## Transverse speed of sound, elastic constant C11 and density across crystals of the CsCl type

The table below lists transverse speed of sound, elastic constant C11 and density for 16 crystals of the CsCl type. These are calculated values, obtained with PBEsol using Quantum ESPRESSO 7.5.

| crystal | transverse speed of sound (km/s) | C11 (GPa) | density (g/cm³) |
|---|---|---|---|
| VMn | 4.09 | 532.3 | 7.7 |
| RuGe | 2.80 | 434.2 | 10.7 |
| TaMo | 2.51 | 413.4 | 14.1 |
| VMo | 2.98 | 413.0 | 8.7 |
| BeRh | 3.59 | 406.6 | 8.9 |
| GaIr | 1.80 | 286.5 | 15.8 |
| BePd | 2.88 | 264.4 | 8.7 |
| TiBe | 4.49 | 186.4 | 3.8 |
| GaPd | 1.73 | 182.2 | 10.2 |
| HfCu | 1.46 | 162.5 | 12.4 |
| ScZn | 3.07 | 119.0 | 5.1 |
| MgAu | 1.77 | 109.9 | 10.6 |
| CaPd | 1.90 | 80.0 | 5.9 |
| TlBr | 1.19 | 44.3 | 7.9 |
| SrTl | 1.54 | 43.2 | 7.5 |
| RbI | 1.35 | 30.2 | 4.3 |

The elastic constant C11 and the transverse speed of sound broadly move together here. A higher elastic constant C11 usually means a higher transverse speed of sound, though not in every case. The trend does not hold everywhere. RuGe has a higher elastic constant C11 than TiBe (434.2 GPa vs. 186.4 GPa), and still its transverse speed of sound (2.80 km/s) is lower than that of TiBe (4.49 km/s).

ScZn and GaIr break the pattern as well. Although GaIr has the higher elastic constant C11 (286.5 GPa, compared with 119.0 GPa for ScZn), its transverse speed of sound of 1.80 km/s is lower than the 3.07 km/s of ScZn. The elastic constant C11 is highest for VMn, with 532.3 GPa, and lowest for RbI, with 30.2 GPa.